Calculated surface energy and mean nearest-neighbour distance of films with (101) faces

Here we collect 9 films with (101) faces. For each one the table gives the surface energy and mean nearest-neighbour distance, calculated with PBEsol using VASP.

| crystal | crystal structure | film | surface energy (J/m²) | mean nearest-neighbour distance (Å) |
|---|---|---|---|---|
| CuO(101) | P4_2/mmc | 5.1 Å | 0.635 | 1.8372 |
| ScAlN2(101) | I4_1/amd | 7.7 Å | 1.845 | 1.9713 |
| BaIr2B2(101) | I4/mmm | 3.7 Å | 1.621 | 2.2575 |
| Ce2BiO2(101) | I4/mmm | 7.6 Å | 0.974 | 2.4248 |
| Al2Cu(101) | I4/mcm | 9.4 Å | 1.334 | 2.4890 |
| Zr2Fe(101) | I4/mcm | 10.4 Å | 2.014 | 2.5400 |
| TiTa2Ru3(101) | P4/mmm | 8.7 Å | 2.954 | 2.5768 |
| Zr2Ni(101) | I4/mcm | 8.0 Å | 1.967 | 2.5892 |
| InTe(101) | I4/mcm | 10.8 Å | 0.418 | 2.8842 |

We do not see any clear link between mean nearest-neighbour distance and surface energy for these crystals.